The table lists the Young's modulus, elastic constant C13 and longitudinal speed of sound of 9 crystals of space group P-3m1, as calculated with PBE in Quantum ESPRESSO 7.5. Values of the mean atomic mass derive from the formula rather than from the calculations.

<table>
<tr><th>crystal</th><th>Young's modulus (GPa)</th><th>mean atomic mass (u)</th><th>C13 (GPa)</th><th>longitudinal speed of sound (km/s)</th></tr>
<tr><td>Ge2PbS3</td><td>99.0</td><td>75</td><td>41</td><td>4.500</td></tr>
<tr><td>NaLiNb2O4</td><td>241.6</td><td>35</td><td>44</td><td>7.112</td></tr>
<tr><td>Li2ZrN2</td><td>264.8</td><td>27</td><td>54</td><td>8.095</td></tr>
<tr><td>La2O3</td><td>100.6</td><td>65</td><td>78</td><td>5.005</td></tr>
<tr><td>YAl2N3</td><td>297.1</td><td>31</td><td>80</td><td>8.586</td></tr>
<tr><td>YIn2N3</td><td>213.0</td><td>60</td><td>81</td><td>6.040</td></tr>
<tr><td>YGa2N3</td><td>189.1</td><td>45</td><td>82</td><td>6.439</td></tr>
<tr><td>YSc2N3</td><td>324.2</td><td>37</td><td>83</td><td>8.609</td></tr>
<tr><td>ScIn2N3</td><td>251.8</td><td>53</td><td>86</td><td>6.602</td></tr>
</table>

A tendency is seen for the longitudinal speed of sound to be higher in crystals whose Young's modulus is higher. YIn2N3 does not follow this tendency. Compared with YGa2N3, it has the higher Young's modulus (213.0 GPa against 189.1 GPa), but the lower longitudinal speed of sound (6.040 km/s against 6.439 km/s). Among the crystals listed, the longitudinal speed of sound is highest for YSc2N3 at 8.609 km/s and lowest for Ge2PbS3 at 4.500 km/s.